Lattice thermal conductivity at 300 K, density and mean nearest-neighbour distance for a set of crystals that contain zinc

For this report I calculated the lattice thermal conductivity at 300 K, density and mean nearest-neighbour distance of 14 crystals that contain zinc, using PET-OMat-S in UPET 0.3.1, and the results are gathered in the table below. The mean atomic mass is fixed by the formula, so it is not one of the calculated results.

<table>
<tr><th>crystal</th><th>structure</th><th>lattice thermal conductivity at 300 K (W/(m K))</th><th>density (g/cm³)</th><th>mean atomic mass (u)</th><th>mean nearest-neighbour distance (Å)</th></tr>
<tr><td>MgZn2O3</td><td>I4/mmm</td><td>8.5</td><td>5.60</td><td>34</td><td>2.146</td></tr>
<tr><td>ZnCdTe2</td><td>Pmc2_1</td><td>4.8</td><td>5.48</td><td>108</td><td>2.727</td></tr>
<tr><td>Zn2CdTe3</td><td>I-4m2</td><td>6.0</td><td>5.47</td><td>104</td><td>2.716</td></tr>
<tr><td>ZnCd5Se6</td><td>P3m1</td><td>4.8</td><td>5.28</td><td>92</td><td>2.635</td></tr>
<tr><td>ZnCd3Se4</td><td>P3m1</td><td>4.3</td><td>5.27</td><td>90</td><td>2.611</td></tr>
<tr><td>ZnSe</td><td>zinc blende</td><td>16.0</td><td>5.07</td><td>72</td><td>2.485</td></tr>
<tr><td>ZnSe</td><td>wurtzite</td><td>13.9</td><td>5.07</td><td>72</td><td>2.485</td></tr>
<tr><td>ZnF2</td><td>rutile</td><td>6.3</td><td>4.68</td><td>34</td><td>2.067</td></tr>
<tr><td>MgZn2Se2S</td><td>I-4m2</td><td>11.7</td><td>4.07</td><td>58</td><td>2.453</td></tr>
<tr><td>Zn2BeSeS2</td><td>P3m1</td><td>7.6</td><td>4.04</td><td>47</td><td>2.289</td></tr>
<tr><td>ZnS</td><td>wurtzite</td><td>32.5</td><td>4.00</td><td>49</td><td>2.359</td></tr>
<tr><td>LiZnP</td><td>half-Heusler</td><td>7.5</td><td>3.61</td><td>34</td><td>2.490</td></tr>
<tr><td>Mg3ZnO4</td><td>P-43m</td><td>36.8</td><td>3.42</td><td>25</td><td>1.995</td></tr>
<tr><td>ZnBeS2</td><td>P6_3mc</td><td>22.7</td><td>3.32</td><td>35</td><td>2.176</td></tr>
</table>

Of the crystals in the table, Mg3ZnO4 has the highest lattice thermal conductivity at 300 K (36.8 W/(m K)) and ZnCd3Se4 has the lowest lattice thermal conductivity at 300 K (4.3 W/(m K)). There is a general tendency for the mean nearest-neighbour distance to be smaller where the lattice thermal conductivity at 300 K is higher. ZnSe (zinc blende) and ZnF2 are a case where the tendency fails, since ZnSe (zinc blende) has the higher lattice thermal conductivity at 300 K (16.0 W/(m K) compared with 6.3 W/(m K)) but a mean nearest-neighbour distance that is larger (2.485 Å compared with 2.067 Å). For the 4 crystals that contain cadmium, the average lattice thermal conductivity at 300 K comes to 5.0 W/(m K), against 16.3 W/(m K) for the remaining crystals.